The data cover 17 hydrogen interstitials. Their gap between filled and empty levels, maximum shift of a host atom and maximum atomic spin moment were computed in GPAW at the PBEsol level.

| crystal | crystal structure | defect | gap between filled and empty levels (eV) | max. shift of a host atom (Å) | max. spin moment of an atom (μB) |
|---|---|---|---|---|---|
| RbF | rock salt | H interstitial, cell of 33 atoms | 2.8 | 0.1 | 0.247 |
| CsCl | rock salt | H interstitial, cell of 33 atoms | 2.4 | 0.0 | 0.234 |
| K2Na3F5 | R-3m | H interstitial, cell of 31 atoms | 2.4 | 0.1 | 0.240 |
| K4NaCl5 | I4/m | H interstitial, cell of 31 atoms | 2.1 | 0.0 | 0.226 |
| LiCl | rock salt | H interstitial, cell of 33 atoms | 1.6 | 0.1 | 0.208 |
| Na3AuS2 | R-3c | H interstitial, cell of 25 atoms | 0.4 | 0.2 | 0.193 |
| SrTiO3 | cubic perovskite | H interstitial, cell of 41 atoms | 0.3 | 0.2 | 0.211 |
| NaH | I4/mmm | H interstitial, +0.5% biaxial strain in the (001) plane, cell of 33 atoms | 0.3 | 0.5 | 0.061 |
| RbH | I4/mmm | H interstitial, −2% biaxial strain in the (001) plane, cell of 33 atoms | 0.3 | 0.4 | 0.034 |
| ZnTe | I-4m2 | H interstitial, +1.6% biaxial strain in the (001) plane, cell of 33 atoms | 0.3 | 0.2 | 0.134 |
| TaCu3S4 | P-43m | H interstitial, cell of 33 atoms | 0.2 | 0.5 | 0.312 |
| MnS | R-3m | H interstitial, cell of 29 atoms | 0.2 | 0.5 | 3.927 |
| BaHCl | P4/nmm | H interstitial, cell of 25 atoms | 0.2 | 0.2 | 0.054 |
| Mg3NiF8 | P2/m | H interstitial, cell of 25 atoms | 0.1 | 0.7 | 1.394 |
| ZrHfTi2O8 | Pm | H interstitial, cell of 25 atoms | 0.0 | 0.1 | 0.268 |
| B2AsP | P-4m2 | H interstitial, cell of 33 atoms | 0.0 | 0.5 | 0.168 |
| ZnS | Imm2 | H interstitial, +0.75% biaxial strain in the (110) plane, cell of 33 atoms | 0.0 | 0.6 | 0.187 |

The largest value of the maximum atomic spin moment is 3.927 μB, for the H interstitial in MnS. The smallest is 0.034 μB, for the H interstitial in RbH. No clear link between the maximum atomic spin moment and the maximum shift of a host atom appears in these data. Split the table by whether the crystals contain sulfur. The 4 that do have a mean maximum atomic spin moment of 1.155 μB. The others average 0.268 μB.